## Data set: density and volume per atom of crystals of four elements

We calculate the density and volume per atom of 10 crystals of four elements with PBEsol, running VASP 6.6.1, and collect the results in this table. The formula alone fixes the mean atomic mass, so this column is not a calculated result.

| crystal | mean atomic mass (u) | density (g/cm³) | volume per atom (Å³) |
|---|---|---|---|
| Ca6As2Br3Cl3 (P4mm) | 52.6 | 3.17 | 27.56 |
| Ga3InSb2P2 (R3m) | 78.7 | 5.10 | 25.59 |
| Ga2In2SbP3 (Pm) | 73.0 | 4.95 | 24.50 |
| Hg2SnTeS2 (Imm2) | 118.6 | 8.25 | 23.87 |
| Al2In2AsN3 (P3m1) | 50.1 | 5.32 | 15.62 |
| Sr2WMoO8 (I-4) | 48.6 | 5.58 | 14.45 |
| Hf2Pb4Sb2O13 (Imm2) | 78.0 | 9.05 | 14.31 |
| Sc3GaIn2N6 (R3) | 43.2 | 5.12 | 14.01 |
| MnFeNi3Pd3 (P-4m2) | 75.8 | 10.04 | 12.53 |
| TaNbCo9W (R3m) | 82.3 | 12.02 | 11.38 |

The table's largest volume per atom belongs to Ca6As2Br3Cl3 (27.56 Å³), its smallest to TaNbCo9W (11.38 Å³). In most cases, a crystal whose density is higher has a smaller volume per atom. Hg2SnTeS2 and Sc3GaIn2N6 run against this tendency: Hg2SnTeS2 has the higher density (8.25 g/cm³ against 5.12 g/cm³), yet its volume per atom is larger (23.87 Å³ against 14.01 Å³). Heavier atoms explain why Hg2SnTeS2 outweighs Sc3GaIn2N6 in density even with a larger volume per atom: the mean atomic mass is 118.6 u for Hg2SnTeS2 and 43.2 u for Sc3GaIn2N6. With densities of 5.10 g/cm³ and 5.12 g/cm³, Ga3InSb2P2 and Sc3GaIn2N6 are almost alike in this respect. Their volumes per atom, 25.59 Å³ and 14.01 Å³, are not.